Below, the table shows the work function and net spin moment per atom of 6 films with (11-20) faces, as we calculate them with PBE in CP2K.

```
crystal	crystal structure	film	work function (eV)	net moment per atom (μB)
MnSb(11-20)	NiAs type	8.2 Å	4.404	1.704
V2Mo3N5(11-20)	–	7 Å, V at the surface	3.911	0.243
Zr3Hf2Fe(11-20)	–	10 Å, Fe at the surface	3.318	0.035
Ni(11-20)	hcp	3.7 Å	4.263	0.779
Ta2VN3(11-20)	–	9 Å, V at the surface	4.003	0.283
Hf5Mn2Al3(11-20)	–	8 Å, Mn at the surface	3.110	0.542
```

Crystals with a larger net spin moment per atom tend to have a larger work function as well. The trend breaks for Hf5Mn2Al3(11-20) and V2Mo3N5(11-20). Although the net spin moment per atom of Hf5Mn2Al3(11-20) is larger (0.542 μB, compared with 0.243 μB for V2Mo3N5(11-20)), the work function of Hf5Mn2Al3(11-20) is smaller (3.110 eV, compared with 3.911 eV). MnSb(11-20) has the largest net spin moment per atom in the table (1.704 μB), and Zr3Hf2Fe(11-20) has the smallest net spin moment per atom (0.035 μB).